Listed below are 12 crystals of space group P4/nmm that contain fluorine with their band gap and lattice parameter c, as computed with PBE in Quantum ESPRESSO 7.5.

| crystal | band gap (eV) | c (Å) |
|---|---|---|
| SrClF | 5.9 | 7.0518 |
| CaClF | 5.7 | 6.9586 |
| BaClF | 5.4 | 7.3386 |
| SrBrF | 5.0 | 7.5975 |
| BaBrF | 4.9 | 7.6113 |
| PbClF | 3.5 | 7.3747 |
| BaZnNF | 1.6 | 9.0256 |
| SrZnNF | 1.2 | 8.4755 |
| SrAgSeF | 1.0 | 9.3650 |
| SrZnPF | 0.9 | 9.0724 |
| SrZnAsF | 0.7 | 9.2003 |
| SrZnSbF | 0.0 | 9.5290 |

- In general, the band gap is smaller where the lattice parameter c is larger.
- Although SrClF has a larger lattice parameter c than CaClF (7.0518 Å and 6.9586 Å), its band gap of 5.9 eV is larger than the 5.7 eV of CaClF.
- The lattice parameter c increases at every step of the series SrZnNF 8.4755 Å, SrZnPF 9.0724 Å, SrZnAsF 9.2003 Å, SrZnSbF 9.5290 Å, where a single element moves down its group.
- SrZnSbF has the largest lattice parameter c in the table, 9.5290 Å. The smallest value, 6.9586 Å, belongs to CaClF.